This page collects 11 crystals of space group I4/mmm together with their volumes per atom, which we calculated with PBEsol+D3(BJ) using VASP 6.6.1. Unlike the other columns, the mean atomic mass comes straight from the formula rather than from the calculations.

```
crystal	volume per atom (Å³)	mean atomic mass (u)
HgI	31.58	163.75
I	33.90	126.90
Sb	25.08	121.76
Sn	25.40	118.71
In	24.29	114.82
CePd2P2	15.79	82.98
TlCu2S2	17.29	79.12
Ga	16.77	69.72
Cu	10.90	63.55
Mg3Te	22.04	50.13
TiAl3	15.01	32.20
```

The volume per atom and the mean atomic mass broadly move together here, with a larger volume per atom typically paired with a higher mean atomic mass. One exception to this is Mg3Te, which has a larger volume per atom than CePd2P2 (22.04 Å³ against 15.79 Å³), yet its mean atomic mass of 50.13 u is lower than the 82.98 u of CePd2P2.